# Table of electron affinity and ionisation energy, films that contain indium

The table gives electron affinity and ionisation energy of 13 films that contain indium. These are calculated values, obtained with LDA in CP2K. The input structures had already been relaxed using PBEsol.

| crystal | crystal structure | film | electron affinity (eV) | ionisation energy (eV) |
|---|---|---|---|---|
| Y2Sc2InN5(010) | Immm | 9.3 Å | 3.421 | 4.064 |
| In3Sb2P(010) | Imm2 | 13.4 Å | 4.400 | 4.681 |
| Al3InBi3As(010) | Cm | 4.4 Å | 3.730 | 5.042 |
| GaInCu2O4(11-20) | P-3m1 | 4.7 Å | 4.781 | 5.044 |
| InAlSb2(11-20) | P3m1 | 6.7 Å | 4.635 | 5.105 |
| In2CS(11-20) | R3m | 7.6 Å | 4.624 | 5.154 |
| InCu3O2(0001) | R-3m | 6.5 Å | 4.194 | 5.154 |
| Al3In2As5(100) | Imm2 | 8.3 Å | 4.162 | 5.300 |
| Al2Ga2InP5(100) | I-4m2 | 5.9 Å | 5.282 | 5.424 |
| GaInSe2(100) | Pmn2_1 | 7.9 Å | 4.805 | 5.478 |
| InTlS2(11-20) | R-3m | 3.8 Å | 4.436 | 5.944 |
| AlGaInN3(100) | C2/m | 15.0 Å | 6.806 | 6.880 |
| In2S3(0001) | R-3c | 8.8 Å | 5.332 | 6.958 |

The electron affinity of AlGaInN3(100) is the largest in the set (6.806 eV). The electron affinity of Y2Sc2InN5(010) is the smallest (3.421 eV). Crystals with a larger electron affinity mostly have a higher ionisation energy as well. An exception: GaInCu2O4(11-20) has a larger electron affinity than Al3In2As5(100) (4.781 eV, 4.162 eV), but a lower ionisation energy (5.044 eV, 5.300 eV). Compare also InAlSb2(11-20) with InTlS2(11-20). The electron affinity is larger for InAlSb2(11-20) (4.635 eV) than for InTlS2(11-20) (4.436 eV). The ionisation energy does not follow. It is lower for InAlSb2(11-20) (5.105 eV) than for InTlS2(11-20) (5.944 eV). The 4 crystals that contain gallium have a mean electron affinity of 5.418 eV. The others average 4.326 eV. A similar electron affinity does not mean a similar ionisation energy. Al2Ga2InP5(100) and In2S3(0001) show 5.282 eV and 5.332 eV, but 5.424 eV and 6.958 eV.